For 6 crystals of space group Amm2 that contain sulfur, band gap and effective hole mass were calculated with PBEsol, using CP2K 2026.2. The results are collected below.

```
crystal	band gap (eV)	hole mass (mₑ)
Cd4Te2SeS	0.347	0.120
Zn2Cd2Te2SeS	0.377	0.133
Zn3CdTe2SeS	0.625	0.177
Zn4Te2SeS	0.763	0.191
ScBi3S2O4	1.489	0.524
Sc3BiS2O4	1.550	1.062
```

The order by effective hole mass and the order by band gap are identical, without exception. The calculations say nothing about whether all of these crystals can be prepared. A number of them are purely hypothetical so far.